Band gaps of crystals of space group C2/m that contain germanium, calculated values

I computed the band gaps for 6 crystals of space group C2/m that contain germanium with r2SCAN, using VASP 6.6.1, and collect the results in the following table. Before these calculations, I relaxed the crystal structures with LDA. The mean atomic mass is not a result of my calculations. It follows directly from the formula.

| crystal | mean atomic mass (u) | band gap (eV) |
|---|---|---|
| Si5Ge | 35.5 | 0.555 |
| Si3Ge | 39.2 | 0.712 |
| SiGe4 | 63.7 | 0.696 |
| W3Si4Ge2 | 89.9 | 0.000 |
| Si3GeO8 | 23.7 | 4.979 |
| Ge3SnO8 | 38.7 | 2.225 |

The band gap is largest for Si3GeO8, with 4.979 eV, and smallest for W3Si4Ge2, with 0.000 eV. The mean atomic mass and the band gap tend to move in opposite directions: where the mean atomic mass is higher, the band gap is mostly smaller. One counterexample is Si3Ge compared with Si5Ge. Its mean atomic mass is higher (39.2 u versus 35.5 u), while its band gap is larger (0.712 eV versus 0.555 eV).